The table below lists the lattice parameter c, band gap and volume per atom of 6 crystals of space group Pmn2_1, all calculated with PBE+D3 in SIESTA.

| crystal | c (Å) | band gap (eV) | volume per atom (Å³) |
|---|---|---|---|
| ZnCdTe2 | 7.238 | 1.1 | 31.2 |
| CaMgF4 | 6.726 | 6.3 | 11.5 |
| Al2AsP | 5.608 | 1.4 | 22.1 |
| LiAgF2 | 5.039 | 1.2 | 13.4 |
| CdSO4 | 4.788 | 2.9 | 12.5 |
| AlHO2 | 4.730 | 6.0 | 7.1 |

If you sort by lattice parameter c, ZnCdTe2 comes out on top with 7.238 Å and AlHO2 at the bottom with 4.730 Å. There is a general tendency for the lattice parameter c to be larger when the volume per atom is larger, but it is a tendency, not a strict rule. Compare LiAgF2 with CaMgF4. Although LiAgF2 has the larger volume per atom, 13.4 Å³ against 11.5 Å³, its lattice parameter c of 5.039 Å is smaller than that of CaMgF4, 6.726 Å.